Using MACE 0.3.16 at the MACE-MPA-0 level, the density and mean nearest-neighbour distance were worked out for 9 crystals that contain phosphorus, as the table shows. The mean atomic mass in the table was not a result of the calculations. It followed directly from the chemical formula.

| crystal | structure | mean atomic mass (u) | density (g/cm³) | mean nearest-neighbour distance (Å) |
|---|---|---|---|---|
| Al2GaB3P6 | P3m1 | 28 | 2.967 | 2.10 |
| Al4GaAs2P3 | Cm | 42 | 3.205 | 2.41 |
| MgZn2P2 | P-3m1 | 43 | 4.026 | 2.51 |
| Al3In3P2N4 | P3m1 | 45 | 4.691 | 2.11 |
| Al8In2Sb5P5 | Cm | 60 | 3.908 | 2.47 |
| GaIn3SbP3 | Pmm2 | 79 | 4.806 | 2.54 |
| MnPbAsP | P3m1 | 92 | 7.531 | 2.45 |
| Sr2Pd4BiAs2P | P4mm | 99 | 7.704 | 2.70 |
| TaP | I4_1md | 106 | 11.350 | 2.50 |

Crystals with a higher density mostly had a higher mean atomic mass as well. One exception was MgZn2P2 compared with Al8In2Sb5P5. Its density was higher, at 4.026 g/cm³ versus 3.908 g/cm³, but its mean atomic mass, at 43 u, was lower than the 60 u of Al8In2Sb5P5. The lower density of Al8In2Sb5P5 came entirely from how much room its atoms took up: 25.688 Å³ per atom, while MgZn2P2 needed only 17.901 Å³. That outweighed the heavier atoms of Al8In2Sb5P5, because density is mean atomic mass divided by volume per atom. The density ranged from 2.967 g/cm³ for Al2GaB3P6 to 11.350 g/cm³ for TaP. Among the 4 crystals that contain aluminium, the density averaged 3.693 g/cm³, against 7.083 g/cm³ among the rest.